### Table of lattice parameter a, formation energy, bulk modulus and shear modulus for crystals of space group P4mm that contain nitrogen

This table contains lattice parameter a, formation energy, bulk modulus and shear modulus of 11 crystals of space group P4mm that contain nitrogen, computed at the PET-OMat-S level with UPET.

| crystal | a (Å) | formation energy (eV/atom) | bulk modulus (GPa) | shear modulus (GPa) |
|---|---|---|---|---|
| TiTaNb2N4 | 3.070 | -1.16 | 288.63 | 117.2 |
| TiNbCr2N2 | 3.020 | -0.90 | 258.43 | 144.5 |
| Hf2CrMoN4 | 3.116 | -1.08 | 240.00 | 106.9 |
| Ta2CrWN2 | 3.062 | -0.75 | 308.67 | 160.6 |
| Nb2CrMoN2 | 3.086 | -0.70 | 273.05 | 135.9 |
| HfTaNb2N4 | 3.113 | -1.17 | 287.49 | 107.7 |
| ScTiN2 | 3.100 | -1.85 | 222.77 | 160.4 |
| HfNb2WN2 | 3.174 | -0.62 | 226.21 | 67.4 |
| V2CrWN2 | 2.930 | -0.67 | 280.09 | 129.4 |
| Mn3Co3Ni2N2 | 3.774 | -0.11 | 144.41 | 66.0 |
| TaWMo2N2 | 3.081 | -0.45 | 307.93 | 145.3 |

In general, the shear modulus is lower where the lattice parameter a is larger. Not all crystals follow this pattern. For ScTiN2, the lattice parameter a is 3.100 Å and thus larger than the 2.930 Å of V2CrWN2, while the shear modulus of ScTiN2 (160.4 GPa) is higher than that of V2CrWN2 (129.4 GPa). The largest lattice parameter a in the table is found for Mn3Co3Ni2N2 (3.774 Å), the smallest for V2CrWN2 (2.930 Å). Values of shear modulus of 117.2 GPa for TiTaNb2N4 and 160.6 GPa for Ta2CrWN2 are found, despite nearly equal values of lattice parameter a of 3.070 Å and 3.062 Å. Whether all of these crystals can be made is not shown by calculations of this kind, and some exist only on paper.